## Crystals of space group Pnnm: density and lattice parameter a

For 16 crystals of space group Pnnm, density and lattice parameter a were calculated with SIESTA at the WC level, and the results are collected below.

| crystal | density (g/cm³) | a (Å) |
|---|---|---|
| Hf2CN | 13.3 | 5.467 |
| OsAs2 | 10.9 | 5.472 |
| WSb2 | 10.3 | 6.480 |
| CuAuSn2 | 10.0 | 5.248 |
| CuAgSn2 | 8.2 | 5.253 |
| FeTe2 | 8.2 | 5.269 |
| MoSb2 | 8.0 | 6.331 |
| FeAs2 | 7.6 | 5.289 |
| CoAs2 | 7.5 | 5.105 |
| NiAs2 | 7.1 | 4.806 |
| Zr2CN | 7.0 | 5.524 |
| RuB4 | 5.8 | 4.727 |
| Ti2CN | 5.2 | 5.086 |
| FeB4 | 4.6 | 4.484 |
| CrB4 | 4.3 | 4.690 |
| FeHS2 | 4.3 | 4.918 |

For lattice parameter a, the range runs from 4.484 Å for FeB4 up to 6.480 Å for WSb2. Where the lattice parameter a is larger, the density is usually higher too. Against this trend, Zr2CN has a larger lattice parameter a than CuAuSn2 (5.524 Å and 5.248 Å), but its density of 7.0 g/cm³ is lower than the 10.0 g/cm³ of CuAuSn2. For the rest of the table the mean lattice parameter a is 5.404 Å, whereas the 3 crystals that contain boron average 4.634 Å.